The maximum gap near the Fermi level and maximum atomic spin moment of point defects in crystals that contain manganese

With r2SCAN+rVV10 in VASP, the maximum gap near the Fermi level and maximum atomic spin moment were calculated for 6 point defects in crystals that contain manganese. The results are listed in the table. The crystal structures were relaxed beforehand with r2SCAN. This is a different method.

| crystal | crystal structure | defect | max. gap near the Fermi level (eV) | max. spin moment of an atom (μB) |
|---|---|---|---|---|
| MnCO3 | R-3c | C vacancy, cell of 39 atoms | 1.2 | 4.57 |
| MnF2 | P4_2/mnm | Fe-doped, cell of 24 atoms | 1.4 | 4.60 |
| Li2MnN2 | P-3m1 | N vacancy, cell of 44 atoms | 0.8 | 3.27 |
| MgMnO2 | P2_1/m | Mn-on-Mg antisite (site 2 of 2), cell of 32 atoms | 1.7 | 4.47 |
| K2MnS2 | Ibam | 25% As | 1.0 | 4.21 |
| Mn3WO6 | R-3 | Ta-doped, cell of 40 atoms | 1.0 | 4.44 |

The maximum atomic spin moment ranges from 3.27 μB for the N vacancy in Li2MnN2 to 4.60 μB for Fe-doped MnF2. The maximum gap near the Fermi level and the maximum atomic spin moment tend to rise together. A larger maximum gap near the Fermi level is mostly found with a larger maximum atomic spin moment. Against this tendency, the maximum atomic spin moment of the Mn-on-Mg antisite in MgMnO2 (4.47 μB) is smaller than that of the C vacancy in MnCO3 (4.57 μB), although the Mn-on-Mg antisite in MgMnO2 has a larger maximum gap near the Fermi level (1.7 eV against 1.2 eV). Of these crystals, 3 contain oxygen. Their mean maximum atomic spin moment is 4.49 μB. For the others, it is 4.03 μB.